Listed here are 16 films that contain beryllium with their band gap and surface energy. The values come from calculations with PBEsol, run in Quantum ESPRESSO 7.5.

| crystal | crystal structure | film | band gap (eV) | surface energy (J/m²) |
|---|---|---|---|---|
| Be2Fe(10-10) | P6_3/mmc | 3.6 Å | 0.000 | 3.2 |
| VBe2(10-10) | P6_3/mmc | 7.5 Å | 0.000 | 3.0 |
| MnBe2Co(110) | Heusler | 7.4 Å | 0.000 | 2.9 |
| BeCo2Si(110) | Heusler | 9.4 Å | 0.000 | 2.6 |
| Be2GaCo4Ge(11-20) | R-3m | 5.8 Å | 0.000 | 2.4 |
| BeAlB(110) | half-Heusler | 7.0 Å | 0.000 | 1.9 |
| LiBeCuIr(110) | F-43m | 7.8 Å | 0.000 | 1.6 |
| BeO(10-10) | wurtzite | 7.0 Å | 5.657 | 1.5 |
| ZnBe3O4(110) | Amm2 | 3.9 Å | 3.489 | 1.3 |
| BeGeAs2(11-20) | R3m | 3.8 Å | 0.878 | 0.7 |
| K2Be2AsP(11-20) | P-6m2 | 5.7 Å | 1.435 | 0.7 |
| BeTe(110) | zinc blende | 6.0 Å | 1.036 | 0.6 |
| Zn3BeSeS3(11-20) | R3m | 3.8 Å | 3.106 | 0.4 |
| ZnBeTeS(010) | Cm | 7.7 Å | 2.264 | 0.3 |
| Be2Cd3TeS4(100) | I-4m2 | 7.7 Å | 0.648 | 0.3 |
| ZnBeHgTe3(010) | Cm | 6.4 Å | 1.482 | 0.3 |

Split by whether they contain tellurium, the crystals give mean surface energies of 0.4 J/m² for the 4 that do and 1.9 J/m² for the others. Crystals with a larger band gap tend to have a lower surface energy. Against the trend, BeO(10-10) combines a larger band gap than Be2Cd3TeS4(100) (5.657 eV versus 0.648 eV) with a higher surface energy (1.5 J/m² versus 0.3 J/m²).